Here we look at 9 crystals that contain silicon. Their elastic constant C44, mean nearest-neighbour distance and elastic constant C13, as listed below, are results of calculations with PBEsol, performed in the unnamed code.

```
crystal             C44 (GPa)  mean nearest-neighbour distance (Å)  C13 (GPa)
Ta4SiC3 (P6_3/mmc)      235.5                                 2.25        208
Cu2HgSiTe4 (I-42m)       31.8                                 2.58         47
ZrTa2SiC4 (P3m1)         41.5                                 2.01        154
AuSi (NiAs type)         12.9                                 2.62         88
Nb2Si2C3 (I4/mmm)        66.6                                 2.08        105
TaSi2 (P6_422)          141.7                                 2.56         92
ZnAg2SiSe4 (I-4)         20.6                                 2.39         53
Fe6Si2B (P-62m)         148.9                                 2.23        172
Ni2Ir2SiGe (P4mm)        46.2                                 2.35        205
```

Of the crystals in the table, Ta4SiC3 has the highest elastic constant C13, 208 GPa, and Cu2HgSiTe4 has the lowest, 47 GPa. The table suggests a connection between elastic constant C44 and elastic constant C13. Crystals with a higher elastic constant C44 usually show a higher elastic constant C13 as well. The trend does not hold for Cu2HgSiTe4 and AuSi. Although the elastic constant C44 of Cu2HgSiTe4 is higher (31.8 GPa compared with 12.9 GPa), its elastic constant C13 of 47 GPa is lower than the 88 GPa of AuSi.